We consider 11 crystals that contain aluminium. Their volume per atom and density were calculated with VASP at the PBE level and are listed below. The mean atomic mass follows from the formula and is therefore not a calculated result.

| crystal | volume per atom (Å³) | mean atomic mass (u) | density (g/cm³) |
|---|---|---|---|
| AlIn5Sb3N3 (Pm) | 24.82 | 84.0 | 5.622 |
| LaZn2Al2 (P-3m1) | 22.88 | 64.7 | 4.697 |
| AlGaIn2As2N2 (Pmm2) | 19.10 | 63.0 | 5.480 |
| Al6Sb2As3P (Cm) | 25.12 | 55.1 | 3.642 |
| Ti7Al4Ag3 (P4mm) | 16.59 | 54.8 | 5.481 |
| Sc2AlRu (P4/mmm) | 17.85 | 54.5 | 5.070 |
| AlCo2Cu (P-6m2) | 11.90 | 52.1 | 7.272 |
| TiNb3Al2C2 (P-3m1) | 14.46 | 50.6 | 5.809 |
| YAl3 (P6_3/mmc) | 19.74 | 42.5 | 3.572 |
| CsAlSiO4 (P6_3) | 16.66 | 36.0 | 3.587 |
| SrTiAl2O6 (P-3m1) | 11.62 | 28.5 | 4.079 |

Of the crystals listed, Al6Sb2As3P has the largest volume per atom, 25.12 Å³, and SrTiAl2O6 the smallest, 11.62 Å³. On the whole, the crystals with the larger volume per atom are also those with the higher mean atomic mass. YAl3 and Ti7Al4Ag3 form an exception: with volume per atom values of 19.74 Å³ and 16.59 Å³, the mean atomic mass of YAl3 (42.5 u) is lower than that of Ti7Al4Ag3 (54.8 u). It is usual for PBE to give slightly larger volumes than are measured, and correspondingly slightly lower densities.